What this table holds is the lattice parameter c and linear thermal expansion coefficient at 300 K of 7 crystals of space group R-3m that contain chlorine. None of it is measured: every value comes from PBEsol calculations run in Quantum ESPRESSO 7.5.

<table>
<tr><th>crystal</th><th>c (Å)</th><th>linear thermal expansion at 300 K (×10⁻⁶/K)</th></tr>
<tr><td>Ba2SbCl</td><td>22.012</td><td>28.4</td></tr>
<tr><td>Ca2NCl</td><td>19.578</td><td>15.7</td></tr>
<tr><td>Ba2PCl</td><td>22.385</td><td>20.0</td></tr>
<tr><td>Ba2NCl</td><td>22.659</td><td>16.2</td></tr>
<tr><td>Ca2PCl</td><td>19.944</td><td>23.2</td></tr>
<tr><td>Sr2NCl</td><td>20.916</td><td>16.2</td></tr>
<tr><td>Ba2CuClO2</td><td>28.064</td><td>11.4</td></tr>
</table>

Of all the crystals here, the linear thermal expansion coefficient at 300 K is largest for Ba2SbCl (28.4 ×10⁻⁶/K) and smallest for Ba2CuClO2 (11.4 ×10⁻⁶/K). In this table the lattice parameter c and the linear thermal expansion coefficient at 300 K don't show any clear relation to each other. Of the crystals here, 3 contain nitrogen. Their mean linear thermal expansion coefficient at 300 K is 16.0 ×10⁻⁶/K, against 20.8 ×10⁻⁶/K for the others.